For 12 crystals with the Heusler structure, the density of states near the Fermi level, Fermi velocity and lattice parameter a were calculated with revPBE, using SIESTA 5.4.2, and are summarised in the table.

| crystal | DOS within 0.2 eV of the Fermi level (states/eV per atom) | mean Fermi velocity (×10⁵ m/s) | a (Å) |
|---|---|---|---|
| TiCo2Mo | 0.71 | 3.129 | 6.036 |
| Ni2AuGe | 0.70 | 4.974 | 6.037 |
| Ni2AuSn | 0.59 | 6.032 | 6.212 |
| Ni2AuSb | 0.64 | 4.879 | 6.244 |
| ZnAl2Pd | 0.49 | 7.662 | 6.259 |
| ScZn2Ru | 1.09 | 3.294 | 6.317 |
| Al2AgPd | 0.21 | 12.590 | 6.325 |
| Ni2AuPb | 0.78 | 4.655 | 6.329 |
| ScGa2Ru | 0.45 | 5.162 | 6.356 |
| Al2CdPd | 0.58 | 7.519 | 6.515 |
| ScCd2Ru | 1.21 | 2.989 | 6.740 |
| Hf2TiMo | 1.52 | 3.686 | 6.786 |

Of the crystals listed, Hf2TiMo has the largest lattice parameter a, at 6.786 Å, and TiCo2Mo the smallest, at 6.036 Å. No clear relation between the lattice parameter a and the density of states near the Fermi level is found in this table.